For 19 crystals of space group P-3m1 I have put together the minimum direct gaps below. None of these numbers are measured. They come from HSE06@PBE calculations run in GPAW. For the crystal structures, a relaxation with another method, PBE, was done first. The mean atomic mass is not a result of the calculations. It follows directly from the formula.

```
crystal       minimum direct gap (eV)  mean atomic mass (u)
Pb6SeS5                           0.8                   124
Cs2RbGe3I9                        1.0                   114
Hf2P2S                            1.2                    90
CdPb2S3                           1.3                   104
BaAg2S2                           1.9                    83
BaMg2As2                          2.0                    67
Cs2PtC2                           2.1                    97
RbAg3O2                           2.5                    74
KAu3O2                            2.7                   110
RbAu3O2                           2.8                   118
Cs3Sb2Cl9                         3.2                    69
Li2ZrN2                           3.7                    27
Li2HfN2                           3.9                    44
CsKI2                             4.7                   106
Ba2SrZr3O9                        5.3                    52
Sr2Li2Mg2O5                       5.3                    29
La2O3                             5.9                    65
BaSr2MgSi2O8                      6.6                    37
Ca2MgF6                           8.9                    24
```

The minimum direct gap is largest for Ca2MgF6 (8.9 eV) and smallest for Pb6SeS5 (0.8 eV). As a rough guide, the crystals whose mean atomic mass is higher are mostly the ones whose minimum direct gap is smaller. Compare CsKI2 with BaMg2As2: the mean atomic mass is 106 u for CsKI2 and 67 u for BaMg2As2, so CsKI2 has the higher mean atomic mass. Even so, its minimum direct gap of 4.7 eV is larger than the 2.0 eV of BaMg2As2. Averaged over the 4 crystals that contain magnesium, the minimum direct gap is 5.7 eV. For the remaining crystals the mean is 2.9 eV.